Lattice parameter c and mean nearest-neighbour distance for crystals of space group P-42m

This data set lists the lattice parameter c and mean nearest-neighbour distance of 8 crystals of space group P-42m. All values were calculated with SCAN in VASP 6.6.1.

| crystal | c (Å) | mean nearest-neighbour distance (Å) |
|---|---|---|
| ScGaB2N4 | 4.457 | 1.7342 |
| HfSn3O8 | 5.320 | 2.0160 |
| Si5Sn2C | 5.561 | 2.1969 |
| Si6GeSn | 5.608 | 2.4022 |
| Si5GeSn2 | 5.764 | 2.4381 |
| Si5Sn2Pb | 5.870 | 2.4770 |
| Mg4Te2SeS | 6.087 | 2.5751 |
| GeSnPb6 | 6.746 | 2.8467 |

Of the crystals listed, ScGaB2N4 has the smallest lattice parameter c (4.457 Å) and GeSnPb6 the largest (6.746 Å). The ranking by lattice parameter c and the ranking by mean nearest-neighbour distance are identical for every entry in the table. Splitting the table, the 3 crystals that contain germanium average 6.039 Å in lattice parameter c, and the remainder 5.459 Å.